Calculated mean nearest-neighbour distance, transverse speed of sound and bulk modulus for crystals that contain gallium

Using the unnamed code with PBEsol, the mean nearest-neighbour distance, transverse speed of sound and bulk modulus of 10 crystals that contain gallium were calculated, and they are listed in the following table. The mean atomic mass is taken from the formula, so it is not an output of the calculations.

```
crystal,mean nearest-neighbour distance (Å),transverse speed of sound (km/s),bulk modulus (GPa),mean atomic mass (u)
Al3GaP2N2 (P3m1),2.030,3.965,113.4,30.1
Ba2GaSbO6 (P4/mmm),2.139,3.674,143.2,56.2
Ga2In3N5 (Imm2),2.013,3.207,153.2,55.4
AlGa5As3P2N (Pm),2.253,3.101,82.1,56.4
Al4Ga2Sb3P3 (Pm),2.454,3.019,65.7,58.8
Ga2CuO4 (spinel),1.972,2.734,183.7,38.1
Ga4SbAs3 (P-43m),2.489,2.670,63.2,78.2
Gd3GaO6 (R3),2.096,2.614,142.4,63.7
GaIn3SbAs3 (Amm2),2.603,2.146,52.6,95.1
GaIr (Pnma),2.541,1.844,189.9,131.0
```

Among these crystals, the transverse speed of sound is highest for Al3GaP2N2 (3.965 km/s) and lowest for GaIr (1.844 km/s). Crystals with a higher transverse speed of sound mostly have a lower mean atomic mass. An exception is Ba2GaSbO6, whose transverse speed of sound of 3.674 km/s is higher than that of Ga2CuO4 (2.734 km/s), while its mean atomic mass, 56.2 u, is higher than that of Ga2CuO4, 38.1 u.